Crystals of space group P4/nmm that contain nitrogen compared by volume per atom and density

The values below are calculated with r2SCAN in VASP and cover the volume per atom and density of 12 crystals of space group P4/nmm that contain nitrogen. The mean atomic mass follows from the formula alone and is not a result of the calculations.

| crystal | volume per atom (Å³) | mean atomic mass (u) | density (g/cm³) |
|---|---|---|---|
| La2BiN | 27.8 | 125 | 7.47 |
| ZrWN | 14.5 | 96 | 11.06 |
| TaNbN | 13.1 | 96 | 12.15 |
| La2AsN | 25.0 | 92 | 6.10 |
| TaCrN | 11.0 | 82 | 12.37 |
| TiWN | 11.9 | 82 | 11.41 |
| NbMoN | 12.4 | 68 | 9.03 |
| LaYN2 | 16.8 | 64 | 6.34 |
| NbCrN | 11.1 | 53 | 7.94 |
| ScInN2 | 12.1 | 47 | 6.45 |
| ScGaN2 | 10.6 | 36 | 5.61 |
| ScAlN2 | 10.0 | 25 | 4.14 |

The largest volume per atom belongs to La2BiN, with 27.8 Å³. At the other end, the volume per atom of ScAlN2 is smallest, with 10.0 Å³. Crystals with a higher mean atomic mass tend to have a larger volume per atom as well, although the trend is not strict. TaCrN departs from this trend: its mean atomic mass is higher than that of ScInN2 (82 u against 47 u), yet its volume per atom is smaller (11.0 Å³ against 12.1 Å³). Along ScAlN2 10.0 Å³, ScGaN2 10.6 Å³, ScInN2 12.1 Å³, one element descends its group and the volume per atom rises with each step. Crystals that contain lanthanum, 3 in number, reach a mean volume per atom of 23.2 Å³, while the others reach 11.9 Å³.